Results for crystals that contain oxygen: band gaps

Calculated values of band gaps follow for 7 crystals that contain oxygen. Method: r2SCAN+rVV10. Program: VASP. Structures were not relaxed in these runs. They had been relaxed earlier with PBEsol. Mean atomic mass comes from the chemical formula, not from the calculations.

```
crystal            band gap (eV)  mean atomic mass (u)
Sc2SiGeO7 (Cm)               5.1                 27.51
KHf2BiO6 (Amm2)              4.1                 70.11
Zr4HfO10 (R-3m)              3.9                 46.89
SrHfTiPbO6 (Pmmm)            2.7                 61.72
Ba2SO (R-3m)                 2.3                 80.68
Ta2O5 (I4/mmm)               2.1                 63.13
NbVO4 (Pmn2_1)               0.0                 34.64
```

The band gap ranges from 0.0 eV for NbVO4 to 5.1 eV for Sc2SiGeO7. Knowing the band gap of a crystal in this table does not help predict its mean atomic mass.

Whether each of these crystals can actually be made is not shown by these calculations. Some are known only on paper.